Computed density of states near the Fermi level and work function for a set of films that contain germanium

The 14 films that contain germanium considered here were each calculated with PBE, using SIESTA, and their density of states near the Fermi level and work function are collected in the table. Structural relaxation was carried out beforehand with a different method, PBEsol.

| crystal | crystal structure | film | DOS within 0.2 eV of the Fermi level (states/eV per atom) | work function (eV) |
|---|---|---|---|---|
| LiTlGe(10-10) | P6_3mc | 15.6 Å | 0.202 | 3.79 |
| TaGe2(001) | Fddd | 6.7 Å | 0.948 | 4.22 |
| ScAgGe(10-10) | P-62m | 9.8 Å | 0.586 | 4.06 |
| GeP3(10-11) | R-3m | 5.1 Å | 0.217 | 4.03 |
| MoGe(001) | P2_13 | 9.9 Å | 0.690 | 4.03 |
| Pd2SiGe(100) | P2_1 | 9.9 Å | 0.349 | 4.42 |
| TiTaSi2Ge2(100) | C2 | 4.3 Å | 0.464 | 4.19 |
| Si3Ge2C(11-20) | P3m1 | 7.3 Å | 0.227 | 4.54 |
| HfTiSi2Ge2(110) | F222 | 6.5 Å | 0.439 | 4.51 |
| Ge3C(11-20) | R3m | 5.4 Å | 0.429 | 4.52 |
| Ti2SiGe(010) | P-6m2 | 7.0 Å | 1.059 | 3.05 |
| NiPtGe2(010) | P2_1/m | 3.6 Å | 0.557 | 4.84 |
| WSiGe(001) | C2/m | 18.1 Å | 0.355 | 4.70 |
| Pd5PtGe3(010) | Amm2 | 5.8 Å | 0.305 | 4.47 |

The density of states near the Fermi level ranges from 0.202 states/eV per atom for LiTlGe(10-10) to 1.059 states/eV per atom for Ti2SiGe(010). No clear relation between work function and density of states near the Fermi level is apparent in this table. With work function values of 4.22 eV and 4.19 eV, TaGe2(001) and TiTaSi2Ge2(100) are almost indistinguishable in this respect, whereas their density of states near the Fermi level values, 0.948 states/eV per atom and 0.464 states/eV per atom, are clearly distinct.